**Crystals that contain tin: calculated net spin moments per atom**

Below are 12 crystals that contain tin. Their net spin moments per atom come from SCAN calculations carried out in VASP 6.6.1. All structures were taken after a relaxation with PBE. The formula alone fixes the mean atomic mass, so this column is not a calculated result.

```
crystal,mean atomic mass (u),net moment per atom (μB)
Mn6AlSn (P-6m2),59.4,2.3
Mn6GaSn (P-6m2),64.8,2.2
Fe6SnAs (P-6m2),66.1,2.0
Mn6InSn (P-6m2),70.4,2.4
VNi2Sn (Heusler),71.8,0.5
V2CoNi3Sn2 (Pn-3m),71.8,0.7
V4Co3Ni5Sn4 (P-43m),71.8,0.8
VCo2Sn (Heusler),71.9,0.8
LuMn6Ge2Sn4 (P6/mmm),86.5,1.1
YMn6Sn6 (P6/mmm),87.0,1.4
FeSn (P6/mmm),87.3,0.0
Co3Ag3Sn2 (Pmm2),92.2,0.7
```

Crystals with a higher mean atomic mass mostly have a smaller net spin moment per atom. The tendency does not hold for YMn6Sn6 and VNi2Sn. Although YMn6Sn6 has the higher mean atomic mass, 87.0 u compared with 71.8 u, its net spin moment per atom of 1.4 μB is larger than the 0.5 μB of VNi2Sn. The net spin moment per atom ranges from 0.0 μB for FeSn to 2.4 μB for Mn6InSn.